The table below holds the elastic constant C44, bulk modulus, density and estimated Vickers hardness of 12 crystals that contain tin, obtained from PBE calculations performed in VASP 6.6.1.

| crystal | structure | C44 (GPa) | bulk modulus (GPa) | density (g/cm³) | estimated Vickers hardness (GPa) |
|---|---|---|---|---|---|
| Si4SnC5 | P3m1 | 126 | 187.7 | 4.2 | 22.7 |
| Sn3N4 | Fd-3m | 124 | 159.1 | 7.2 | 14.1 |
| Si7Sn | P-43m | 64 | 78.6 | 3.0 | 8.1 |
| Si2Sn | I-4m2 | 52 | 64.5 | 3.8 | 6.5 |
| Si9Sn | R3m | 47 | 79.2 | 2.8 | 7.5 |
| Ge7Sn | P-43m | 47 | 54.7 | 5.1 | 5.9 |
| SiSn | zinc blende | 46 | 55.4 | 4.3 | 5.6 |
| Sn5C3 | P-43m | 41 | 79.1 | 6.3 | 5.3 |
| Sn3N4 | P6_3/m | 33 | 106.6 | 5.7 | 5.2 |
| Ge3Sn5 | P-43m | 32 | 42.8 | 5.3 | 3.9 |
| SiSn | R-3m | 32 | 54.8 | 4.4 | 5.5 |
| SiSn | wurtzite | 30 | 55.7 | 4.4 | 5.6 |

- The elastic constant C44 spans from 30 GPa for SiSn (wurtzite) to 126 GPa for Si4SnC5.
- A higher elastic constant C44 mostly goes with a higher estimated Vickers hardness.
- The trend does not hold for Sn3N4 (P6_3/m) and SiSn (wurtzite). Although the elastic constant C44 of Sn3N4 (P6_3/m) is higher (33 GPa versus 30 GPa), its estimated Vickers hardness, 5.2 GPa, is lower than that of SiSn (wurtzite), 5.6 GPa.